Below are 13 crystals of space group Cm that contain selenium with their minimum direct gap and density. All values were calculated with PBE in VASP.

```json
[
  {"crystal": "Mg2SeS", "minimum direct gap (eV)": 2.772, "density (g/cm³)": 2.662},
  {"crystal": "MgCdSeS", "minimum direct gap (eV)": 1.664, "density (g/cm³)": 3.896},
  {"crystal": "Mg2ZnCdSe4", "minimum direct gap (eV)": 1.508, "density (g/cm³)": 4.200},
  {"crystal": "Mg2Cd6Se5S3", "minimum direct gap (eV)": 0.923, "density (g/cm³)": 4.559},
  {"crystal": "Zn4Se3S", "minimum direct gap (eV)": 1.298, "density (g/cm³)": 4.842},
  {"crystal": "Zn3Cd5Se8", "minimum direct gap (eV)": 0.594, "density (g/cm³)": 5.278},
  {"crystal": "Cd7Te4Se2S", "minimum direct gap (eV)": 0.362, "density (g/cm³)": 5.389},
  {"crystal": "Ge2SnSe3", "minimum direct gap (eV)": 0.196, "density (g/cm³)": 5.421},
  {"crystal": "Ge2Sb2Te3Se2", "minimum direct gap (eV)": 0.320, "density (g/cm³)": 5.566},
  {"crystal": "Cd3HgSe2S2", "minimum direct gap (eV)": 0.297, "density (g/cm³)": 5.602},
  {"crystal": "Zn2Cd3HgSe6", "minimum direct gap (eV)": 0.278, "density (g/cm³)": 5.684},
  {"crystal": "SbAs3Te5Se", "minimum direct gap (eV)": 0.274, "density (g/cm³)": 5.877},
  {"crystal": "MgPb4Te2Se3", "minimum direct gap (eV)": 0.922, "density (g/cm³)": 7.289}
]
```

On the whole, crystals with a higher density have a smaller minimum direct gap, though not without exceptions. Take MgPb4Te2Se3 and Ge2SnSe3, which do not fit: the density of MgPb4Te2Se3 is higher (7.289 g/cm³, against 5.421 g/cm³ for Ge2SnSe3), whilst its minimum direct gap is larger (0.922 eV, against 0.196 eV).

The density ranges from 2.662 g/cm³ for Mg2SeS up to 7.289 g/cm³ for MgPb4Te2Se3. Averaged over the 4 crystals that contain tellurium, the density is 6.030 g/cm³. For the others it is 4.683 g/cm³.